## Calculated values of distance to the site's neighbours and change in volume per atom for point defects in crystals that contain aluminium

For 12 point defects in crystals that contain aluminium, the following table gives the distance to the site's neighbours and change in volume per atom. These values come from calculations with PBE, carried out in VASP 6.6.1.

```
crystal     crystal structure                      defect  mean distance to neighbours (Å)  change in volume (%)
ZrAl3                  I4/mmm  Zn-doped, cell of 32 atoms                             2.91                 -0.04
Mg3Al2N4                 C2/c                    16.7% Na                             2.50                  2.87
AlInS3                    R-3  Ga-doped, cell of 30 atoms                             2.48                  0.54
AlN                  P6_3/mmc  Ge-doped, cell of 32 atoms                             2.07                  2.11
ZnAlInO4                  R3m  Sn-doped, cell of 28 atoms                             2.08                  4.85
ZrTiAl2Sb2               F222                    8.33% As                             3.13                 -1.13
AlCo                CsCl type  Mn-doped, cell of 32 atoms                             2.46                  0.38
AlTlF4                 I4/mcm  Ge-doped, cell of 24 atoms                             2.00                  5.73
Ga3AlN4                  Cmmm                     12.5% C                             2.12                  1.64
Al2Ga2SiO8                 Cm  Hg-doped, cell of 26 atoms                             2.32                 11.34
AlInCdO4                  R3m  Pb-doped, cell of 28 atoms                             2.23                  5.70
Al3In2Sb5                 R3m  Pb-doped, cell of 30 atoms                             2.97                  1.44
```

- Of all the crystals in the table, ZrTiAl2Sb2 with 8.33% As has the largest distance to the site's neighbours, at 3.13 Å, whereas Ge-doped AlTlF4 has the smallest distance to the site's neighbours, at 2.00 Å.
- A general trend links the two properties, in that a larger distance to the site's neighbours usually comes with a smaller change in volume per atom.
- Compare Hg-doped Al2Ga2SiO8 with Ge-doped AlN: Hg-doped Al2Ga2SiO8 has the larger distance to the site's neighbours, 2.32 Å against 2.07 Å, while its change in volume per atom of 11.34 % is larger than the 2.11 % of Ge-doped AlN.
- Likewise, Mg3Al2N4 with 16.7% Na has a larger distance to the site's neighbours than Mn-doped AlCo, at 2.50 Å compared with 2.46 Å, and yet the change in volume per atom of Mg3Al2N4 with 16.7% Na (2.87 %) is larger than that of Mn-doped AlCo (0.38 %).